Table of mean nearest-neighbour distance, formation energy and density: crystals that contain nitrogen

This table holds calculated mean nearest-neighbour distance, formation energy and density for 10 crystals that contain nitrogen. The method is r2SCAN, and the program is VASP. The column of mean atomic mass follows directly from each formula.

| crystal | mean atomic mass (u) | mean nearest-neighbour distance (Å) | formation energy (eV/atom) | density (g/cm³) |
|---|---|---|---|---|
| ZrHfTi6N8 (Amm2) | 41.8 | 2.13 | -1.95 | 6.812 |
| Hf3CN2 (Cmcm) | 95.9 | 2.26 | -1.78 | 13.498 |
| ZrNbN2 (P-3m1) | 53.0 | 2.24 | -1.57 | 7.743 |
| ZrTa2NbN4 (Cmmm) | 75.3 | 2.22 | -1.28 | 11.368 |
| ZrTi2WN2 (Amm2) | 66.5 | 2.07 | -1.11 | 8.418 |
| TaNb2AlCN3 (Pmm2) | 56.0 | 2.13 | -0.95 | 8.960 |
| Ta3Nb3C2N (P3) | 95.5 | 2.17 | -0.80 | 11.544 |
| MgZn5Al4N8 (C2) | 31.7 | 1.91 | -0.75 | 4.185 |
| AlGa2In3N6 (Amm2) | 49.6 | 2.11 | -0.16 | 7.491 |
| Ge4P5N3 (R3) | 40.6 | 1.94 | 0.26 | 4.804 |

By and large, the crystals with the higher density are also those with the larger mean nearest-neighbour distance. ZrTi2WN2 and ZrHfTi6N8 break the pattern. The density of ZrTi2WN2 is higher (8.418 g/cm³ against 6.812 g/cm³), but its mean nearest-neighbour distance is smaller (2.07 Å against 2.13 Å). The largest mean nearest-neighbour distance belongs to Hf3CN2 (2.26 Å), the smallest to MgZn5Al4N8 (1.91 Å).